# Calculated density and minimum direct gap for crystals of space group Cmc2_1

The table lists density and minimum direct gap for 15 crystals of space group Cmc2_1, all calculated with r2SCAN+D3(BJ) in VASP.

| crystal | density (g/cm³) | minimum direct gap (eV) |
|---|---|---|
| HBr | 3.06 | 5.261 |
| BrF3 | 3.77 | 2.940 |
| HgBr2 | 6.19 | 2.687 |
| AlHO2 | 3.18 | 6.345 |
| In2S3 | 4.55 | 1.852 |
| H2O | 1.05 | 6.390 |
| HgI2 | 6.24 | 2.413 |
| SiP | 2.40 | 1.530 |
| In2Te5 | 5.86 | 1.171 |
| In2Te3 | 5.97 | 0.682 |
| GaInO3 | 6.26 | 2.222 |
| HCl | 1.66 | 6.484 |
| HgCl2 | 5.38 | 3.329 |
| GaInS3 | 4.19 | 2.419 |
| ZrGeTe4 | 6.26 | 0.557 |

In most pairs of crystals, the one with the higher density had the smaller minimum direct gap. HgCl2 and SiP did not fit the tendency. HgCl2 had the higher density, 5.38 g/cm³ against 2.40 g/cm³, and still the larger minimum direct gap, 3.329 eV against 1.530 eV.

Another exception was found for HgBr2 and In2S3. The density of HgBr2 was higher (6.19 g/cm³ against 4.55 g/cm³ for In2S3), but its minimum direct gap of 2.687 eV was larger than the 1.852 eV of In2S3. The 4 crystals that contain hydrogen had a mean minimum direct gap of 6.120 eV, the others one of 1.982 eV. The series HgCl2 3.329 eV, HgBr2 2.687 eV, HgI2 2.413 eV replaced one element by the next in its group, and each step lowered the minimum direct gap.